Values of minimum optical phonon frequency, estimated Vickers hardness and longitudinal speed of sound for 14 crystals of space group P3m1 follow. They were calculated with PET-OMat-S in UPET 0.3.1.

| crystal | min. optical phonon at Γ (cm⁻¹) | estimated Vickers hardness (GPa) | longitudinal speed of sound (km/s) |
|---|---|---|---|
| AlGa2N3 | 124.6 | 17.04 | 8.0 |
| InAlN2 | 148.2 | 11.09 | 6.8 |
| Ga5BP6 | 52.5 | 7.85 | 6.2 |
| InB2AsP2 | 74.6 | 7.73 | 6.0 |
| Ga2BSbAs2 | 52.6 | 6.85 | 4.9 |
| Ga5InP6 | 43.0 | 6.71 | 5.6 |
| Al2InBAs4 | 44.0 | 5.05 | 5.0 |
| Si2Ge3Sn3 | 29.4 | 4.17 | 4.2 |
| Al2In4Sb3As3 | 24.9 | 3.60 | 4.0 |
| Si3GeSn2 | 39.5 | 3.34 | 4.4 |
| InAlSb2 | 36.9 | 3.31 | 3.9 |
| AlIn2Sb2As | 34.5 | 3.28 | 3.8 |
| In2BSb2As | 29.9 | 3.28 | 3.7 |
| In3Sb2P | 27.1 | 3.08 | 3.6 |

On the whole, the longitudinal speed of sound is higher where the estimated Vickers hardness is higher. The trend does not hold for Ga2BSbAs2 and Ga5InP6. Ga2BSbAs2 has the higher estimated Vickers hardness, 6.85 GPa against 6.71 GPa, but its longitudinal speed of sound is lower, 4.9 km/s against 5.6 km/s. Calculations of this kind cannot tell whether each crystal can be made, and some of them exist only on paper.